# Screening of crystals of two elements by electron–phonon coupling constant and elastic constant C13

For this screening we calculated the electron–phonon coupling constant and elastic constant C13 of 10 crystals of two elements using PBEsol as implemented in the unnamed plane-wave code, and the results are collected in the table.

\begin{tabular}{lrrr}
\hline
crystal & structure & electron–phonon coupling λ & C13 (GPa) \\
\hline
NbW4 & R-3m & 0.20 & 212.49 \\
Ta3In & P4/mmm & 0.30 & 126.58 \\
ZrAu2 & I4/mmm & 0.27 & 128.97 \\
Nb7V & I4/mmm & 1.36 & 139.35 \\
TiNb2 & CdI2 type & 1.30 & 122.78 \\
Mo2N & P-31m & 0.93 & 282.48 \\
ZnCu & NiAs type & 0.26 & 89.36 \\
Ti2N & P-31m & 0.51 & 132.09 \\
AlRu & NiAs type & 0.38 & 157.75 \\
Pt5Mo & P-62m & 0.55 & 222.68 \\
\hline
\end{tabular}

In this table, the electron–phonon coupling constant and the elastic constant C13 show no clear relation to each other. Averaged over the 3 crystals that contain niobium, the electron–phonon coupling constant is 0.95. For the others it is 0.46. At the top of the range, the electron–phonon coupling constant of Nb7V is largest, at 1.36. At the bottom sits NbW4, with 0.20.